### Band gaps in a set of crystals of four elements

To get a feel for how such data can be read, we start from a table of 8 crystals of four elements. Their band gaps were calculated with LDA in Quantum ESPRESSO 7.5. For these calculations we started from crystal structures that had been relaxed with r2SCAN. One column needs no calculation at all: the mean atomic mass comes straight from the formula of each crystal.

```
crystal	mean atomic mass (u)	band gap (eV)
NiPt6IrSi8 (Cm)	102.9	0.00
ZnCd2HgS4 (Pm)	77.4	0.49
HfTiCN (I-4m2)	63.1	0.00
HfTiNbN3 (I4mm)	60.2	0.00
CoNiPd2Si4 (Pm)	55.4	0.00
AlGaIn2N4 (Pm)	47.8	0.66
HfTi2SiO8 (Immm)	35.9	1.82
AlBPN (P3m1)	20.7	1.25
```

The mean atomic mass and the band gap generally move in opposite directions here: where the mean atomic mass is higher, the band gap is usually smaller. The comparison of ZnCd2HgS4 with CoNiPd2Si4 goes against the trend. Although ZnCd2HgS4 has the higher mean atomic mass of the two, 77.4 u rather than 55.4 u, its band gap is larger: 0.49 eV against 0.00 eV. Band gaps from LDA are generally smaller than what measurements give, and this should be kept in mind when reading them.